## Lattice parameter b and mean nearest-neighbour distance for a set of crystals of space group Pnma that contain sulfur

For 9 crystals of space group Pnma that contain sulfur, lattice parameter b and mean nearest-neighbour distance were computed at the PBE+D3(BJ) level using GPAW and are summarized in the table.

| crystal | b (Å) | mean nearest-neighbour distance (Å) |
|---|---|---|
| BiSCl | 3.9863 | 2.729 |
| BiSBr | 4.0538 | 2.768 |
| CuBiS2 | 3.8944 | 2.367 |
| YCuS2 | 3.8836 | 2.381 |
| CuPS2 | 3.4592 | 2.177 |
| SbSBr | 3.9293 | 2.654 |
| Bi2S3 | 3.9765 | 2.687 |
| CuSbS2 | 3.7681 | 2.331 |
| SbSI | 4.0571 | 2.709 |

Crystals with a larger lattice parameter b tend to have a larger mean nearest-neighbour distance. Compared with YCuS2, CuBiS2 has a larger lattice parameter b (3.8944 Å against 3.8836 Å), while its mean nearest-neighbour distance is smaller (2.367 Å against 2.381 Å).